This table collects MVS results for the band gaps of 10 crystals that contain sulfur. I performed the calculations with VASP. The geometries come from an earlier relaxation with PBEsol, not from the method used for the properties. The mean atomic mass in the table is not a result of the calculations but follows directly from each formula.

```json
[
  {"crystal": "SrS", "structure": "rock salt", "band gap (eV)": 3.06, "mean atomic mass (u)": 59.84},
  {"crystal": "TaCu3S4", "structure": "P-43m", "band gap (eV)": 2.23, "mean atomic mass (u)": 62.48},
  {"crystal": "K2S3", "structure": "Cmc2_1", "band gap (eV)": 1.80, "mean atomic mass (u)": 34.88},
  {"crystal": "Sr3PbS4", "structure": "Pm-3m", "band gap (eV)": 1.60, "mean atomic mass (u)": 74.79},
  {"crystal": "SrPb3S4", "structure": "Pm-3m", "band gap (eV)": 0.49, "mean atomic mass (u)": 104.68},
  {"crystal": "PbS", "structure": "rock salt", "band gap (eV)": 0.37, "mean atomic mass (u)": 119.63},
  {"crystal": "Cu3AsS4", "structure": "P-43m", "band gap (eV)": 0.00, "mean atomic mass (u)": 49.23},
  {"crystal": "CdAu2PbTeS3", "structure": "Cm", "band gap (eV)": 0.00, "mean atomic mass (u)": 117.17},
  {"crystal": "Cu3SbS4", "structure": "P-43m", "band gap (eV)": 0.00, "mean atomic mass (u)": 55.08},
  {"crystal": "CdCu2PbTeS3", "structure": "Cm", "band gap (eV)": 0.00, "mean atomic mass (u)": 83.81}
]
```

No consistent trend links the band gap to the mean atomic mass among these crystals. I find a mean band gap of 1.72 eV for the 3 crystals that contain strontium, and of 0.63 eV for all others.